**Computed values of electron affinity and band gap: films that contain silicon**

This table contains calculated electron affinity and band gap for 10 films that contain silicon. Method: r2SCAN. Program: VASP 6.6.1. The calculations used structures previously relaxed with PBE.

| crystal | crystal structure | film | electron affinity (eV) | band gap (eV) |
|---|---|---|---|---|
| K2SiF6(110) | Fm-3m | 11.7 Å | 1.0 | 7.8 |
| SiGeO4(100) | P-42_1m | 8.7 Å | 5.4 | 3.5 |
| TiSiO4(010) | Pmn2_1 | 9.0 Å | 4.7 | 3.3 |
| SiS2(110) | – | 14 Å, S at the surface | 4.3 | 2.8 |
| SiGe5(100) | Imm2 | 6.1 Å, H-capped | 3.3 | 1.6 |
| Si3F(111) | – | 10 Å, H-capped, F at the surface | 5.8 | 1.1 |
| SiGe(0001) | R-3m | 19.4 Å, H-capped | 3.7 | 1.0 |
| CdSiAs2(110) | I-42d | 8.5 Å | 4.3 | 1.0 |
| Si3SO5(100) | – | 13 Å, S at the surface | 3.6 | 1.0 |
| Si3GeC2(100) | Imm2 | 9.7 Å | 4.8 | 0.7 |

The band gap is largest for K2SiF6(110) (7.8 eV) and smallest for Si3GeC2(100) (0.7 eV). Between electron affinity and band gap there is no evident correlation here.